## Calculated band gap and effective electron mass of crystals that contain oxygen

The following table reports the band gap and effective electron mass of 7 crystals that contain oxygen. All values were computed at the PBE level with SIESTA. The structures entering these calculations had been optimized with PBEsol.

```
crystal             band gap (eV)  electron mass (mₑ)
ScAlO3 (P3m1)                 3.6                 0.5
ScTaO4 (P2_1)                 3.1                 2.0
HfSnO4 (P2_12_12)             3.0                 0.4
Ca2HfSnO6 (P4/mmm)            2.8                 0.3
Ba3Nb2PbO9 (P-3m1)            2.2                 1.3
Ge3N2O3 (Cmcm)                1.7                 0.2
NbAsO4 (Cmmm)                 0.3                 0.2
```

The largest band gap in the table is that of ScAlO3, at 3.6 eV, whereas NbAsO4, at 0.3 eV, has the smallest. The band gap tends to be larger where the effective electron mass is larger, although the trend is not strict. Not all crystals follow this pattern. The effective electron mass is larger for Ba3Nb2PbO9 (1.3 mₑ) than for HfSnO4 (0.4 mₑ), whereas the band gap of Ba3Nb2PbO9 (2.2 eV) is smaller than that of HfSnO4 (3.0 eV).